Using MACE 0.3.16 at the MACE-MPA-0 level, we calculated the minimum optical phonon frequency, density and mean nearest-neighbour distance of 12 crystals that contain tungsten. The values are listed below.

| crystal | structure | min. optical phonon at Γ (cm⁻¹) | density (g/cm³) | mean nearest-neighbour distance (Å) |
|---|---|---|---|---|
| W3MoSi8 | Cmmm | 110 | 8.9 | 2.61 |
| MnCo2Ni2W5 | P4/mmm | 55 | 15.1 | 2.56 |
| Al7Ir3WMo | P312 | 45 | 9.9 | 2.64 |
| Ta5Cr2WN8 | C2/m | 64 | 13.2 | 2.15 |
| W3SO12 | Pmmm | -613 | 6.2 | 1.82 |
| TaRuW | Amm2 | 58 | 16.1 | 2.69 |
| W2MoO9 | P4/mmm | -223 | 5.9 | 1.93 |
| ZrHfWC | P-6m2 | 11 | 11.9 | 2.41 |
| HfWSi4 | P2/c | 91 | 8.9 | 2.56 |
| PdPtW | Imm2 | 105 | 17.5 | 2.75 |
| WSnO5 | Pmm2 | -96 | 6.2 | 1.93 |
| TaWSiC | C2/m | 50 | 13.0 | 2.24 |

There is a general tendency for the minimum optical phonon frequency to rise with the mean nearest-neighbour distance: a larger mean nearest-neighbour distance mostly goes with a higher minimum optical phonon frequency. Al7Ir3WMo and Ta5Cr2WN8 go against this tendency. The mean nearest-neighbour distance is larger for Al7Ir3WMo (2.64 Å) than for Ta5Cr2WN8 (2.15 Å), whereas the minimum optical phonon frequency of Al7Ir3WMo, 45 cm⁻¹, is lower than that of Ta5Cr2WN8, 64 cm⁻¹. TaRuW and W3MoSi8 also go against the trend. The mean nearest-neighbour distance of TaRuW is larger than that of W3MoSi8 (2.69 Å and 2.61 Å respectively), but the minimum optical phonon frequency of TaRuW, at 58 cm⁻¹, is lower than the 110 cm⁻¹ found for W3MoSi8. Averaged over the 3 crystals that contain oxygen, the minimum optical phonon frequency is -311 cm⁻¹. The remaining crystals average 65 cm⁻¹. Of the crystals in the table, W3MoSi8 has the highest minimum optical phonon frequency (110 cm⁻¹) and W3SO12 the lowest minimum optical phonon frequency (-613 cm⁻¹). The phonon table lists imaginary frequencies as negative numbers. If you find one, the structure as it stands is not stable. Calculations of this kind do not tell us whether all of these crystals can actually be made, and some of them exist only on paper.